**Degree of spin polarisation near the Fermi level, maximum atomic spin moment and density of states near the Fermi level of crystals that contain nickel**

The degree of spin polarisation near the Fermi level, maximum atomic spin moment and density of states near the Fermi level in the following table were computed in SIESTA with vdW-DF-C09, for 8 crystals that contain nickel. These values were computed on structures that had already been relaxed with PBEsol.

| crystal | structure | degree of spin polarisation (%) | max. spin moment of an atom (μB) | DOS within 0.2 eV of the Fermi level (states/eV per atom) |
|---|---|---|---|---|
| CoNi2Cu3 | Cm | 72.70 | 1.5 | 1.4 |
| Co4Ni3 | I4/mmm | 71.45 | 1.6 | 1.1 |
| Co6NiAg | P-6m2 | 64.66 | 1.7 | 0.8 |
| CoNi2Ag3 | Cm | 76.12 | 1.7 | 1.5 |
| Fe6NiAg | P-6m2 | 19.91 | 1.7 | 1.5 |
| Mn3Ni3Sn2 | Amm2 | 6.94 | 2.2 | 0.9 |
| MnNi5Pt2 | Cmmm | 38.00 | 3.1 | 1.4 |
| Mn2Ni3Pt3 | P4mm | 17.15 | 3.5 | 1.0 |

On the whole, the degree of spin polarisation near the Fermi level tends to be lower where the maximum atomic spin moment is larger. Compare CoNi2Ag3 and Co4Ni3: the maximum atomic spin moment is larger for CoNi2Ag3 (1.7 μB, against 1.6 μB), but the degree of spin polarisation near the Fermi level is higher (76.12 %, against 71.45 %). If you separate the 3 crystals that contain manganese from the others, the mean maximum atomic spin moment comes to 2.9 μB for them and 1.6 μB for the rest. Of all the crystals here, Mn2Ni3Pt3 has the largest maximum atomic spin moment (3.5 μB), while CoNi2Cu3 has the smallest (1.5 μB).